Calculated density, mean nearest-neighbour distance and minimum direct gap of crystals that contain bromine

For 7 crystals that contain bromine, the density, mean nearest-neighbour distance and minimum direct gap below were calculated with PBE+D3 in GPAW.

| crystal | density (g/cm³) | mean nearest-neighbour distance (Å) | minimum direct gap (eV) |
|---|---|---|---|
| CsCaBr3 (P6_3/mmc) | 3.6 | 3.094 | 4.23 |
| CsCdBr3 (P6_3/mmc) | 4.5 | 3.021 | 2.90 |
| CdHgBr4 (P-4m2) | 5.2 | 2.649 | 1.80 |
| AgBr (zinc blende) | 5.2 | 2.687 | 1.06 |
| CuBr (zinc blende) | 5.3 | 2.444 | 0.50 |
| CdIBr (P3m1) | 5.4 | 2.889 | 2.18 |
| AuBr (P4_2/ncm) | 8.3 | 2.501 | 1.48 |

Crystals with a larger mean nearest-neighbour distance mostly have a larger minimum direct gap. AgBr and CdHgBr4 go against it. Although the mean nearest-neighbour distance of AgBr (2.687 Å) is larger than that of CdHgBr4 (2.649 Å), its minimum direct gap (1.06 eV) is smaller than the 1.80 eV of CdHgBr4. CsCaBr3 has the largest mean nearest-neighbour distance in the table, 3.094 Å. CuBr has the smallest mean nearest-neighbour distance, 2.444 Å.